Below are 7 silicon-doped crystals. Their substitution energy and density of states near the Fermi level were computed at the r2SCAN+rVV10 level with the unnamed plane-wave code.

| crystal | crystal structure | defect | substitution energy (eV) | DOS within 0.4 eV of the Fermi level (states/eV per atom) |
|---|---|---|---|---|
| Ge3Sb2Se6 | R3m | Si-doped, cell of 33 atoms | 0.10 | 0.1 |
| Mg2AlIn | P2/m | Si-doped, cell of 32 atoms | 0.37 | 0.4 |
| Al6Ni2CuPt | P3m1 | Si-doped, cell of 30 atoms | 0.46 | 0.2 |
| Fe | bcc | Si-doped, cell of 32 atoms | -1.19 | 0.7 |
| Ge2Sb2Te5 | P-3m1 | Si-doped, cell of 36 atoms | 0.98 | 0.3 |
| YC2 | I4/mmm | Si-doped, cell of 24 atoms | 1.93 | 0.3 |
| Ti2Al2Cu2PtIr | P-4m2 | Si-doped, cell of 32 atoms | 0.53 | 0.5 |

Look at the column for the density of states near the Fermi level. Its largest entry, 0.7 states/eV per atom, is that of Si-doped Fe. Its smallest entry, 0.1 states/eV per atom, is that of Si-doped Ge3Sb2Se6. We look for a trend between the substitution energy and the density of states near the Fermi level. This table shows none.

The defects have no net charge. Atoms removed or added are exchanged with the pure elements.